For each of 10 crystals that contain sulfur, the table gives the band gap, elastic constant C13 and elastic constant C12 as calculated with PBEsol in the unnamed code.

| crystal | structure | band gap (eV) | C13 (GPa) | C12 (GPa) |
|---|---|---|---|---|
| Zn2SeS | P4/mmm | 0.000 | 62.03 | 65.1 |
| Ga2CS | P6_3/mmc | 0.000 | 59.07 | 106.8 |
| La2HS2F | P-6m2 | 1.794 | 51.12 | 78.1 |
| Sn2SeS | R-3m | 0.000 | 46.26 | 29.8 |
| MgZn2CdS4 | P3m1 | 1.611 | 45.23 | 52.1 |
| ReMoS6 | P4/m | 0.000 | 41.08 | 61.1 |
| Zn3TeS2 | P3m1 | 0.246 | 38.34 | 43.0 |
| BeSO4 | I-4 | 6.999 | 25.07 | -21.7 |
| In2TeS4 | I4/m | 1.399 | 7.53 | -4.7 |
| Tl2TeS4 | I4/m | 0.821 | 6.23 | -4.0 |

At the top of the elastic constant C13 range is Zn2SeS with 62.03 GPa, and at the bottom is Tl2TeS4 with 6.23 GPa. The elastic constant C12 and the elastic constant C13 tend to move together in this set: crystals with a higher elastic constant C12 usually have a higher elastic constant C13. An exception to this is ReMoS6. Its elastic constant C12 (61.1 GPa) is higher than that of Sn2SeS (29.8 GPa), yet its elastic constant C13 (41.08 GPa) is lower than the 46.26 GPa of Sn2SeS. The PBEsol band gaps given here are likely smaller than measured ones, which is the usual pattern.